So what's in the table: 9 crystals of space group Pmn2_1, with longitudinal speed of sound, lattice parameter c and density for each, worked out using r2SCAN in VASP 6.6.1.

```
crystal,longitudinal speed of sound (km/s),c (Å),density (g/cm³)
GaBPN,8.88,5.2878,4.449
GaAlAs2,5.51,5.6719,4.483
Ga2AsP,5.65,5.5472,4.752
AlInAs2,4.92,5.8792,4.755
ScInN2,6.35,4.9425,5.174
In2SbAs,3.85,6.3160,5.571
Ag3AsSe4,2.98,6.7466,5.865
HgCdSe2,3.24,6.1620,6.668
RuAsP,7.01,5.2713,7.301
```

Crystals with a higher longitudinal speed of sound mostly have a smaller lattice parameter c. GaBPN and ScInN2 don't follow the trend. The longitudinal speed of sound of GaBPN is 8.88 km/s, that of ScInN2 6.35 km/s, yet GaBPN has the larger lattice parameter c: 5.2878 Å against 4.9425 Å. Take the 3 crystals that contain phosphorus: mean longitudinal speed of sound 7.18 km/s. The others: mean longitudinal speed of sound 4.47 km/s. GaBPN has the highest longitudinal speed of sound here, 8.88 km/s. At the other end is Ag3AsSe4, with 2.98 km/s.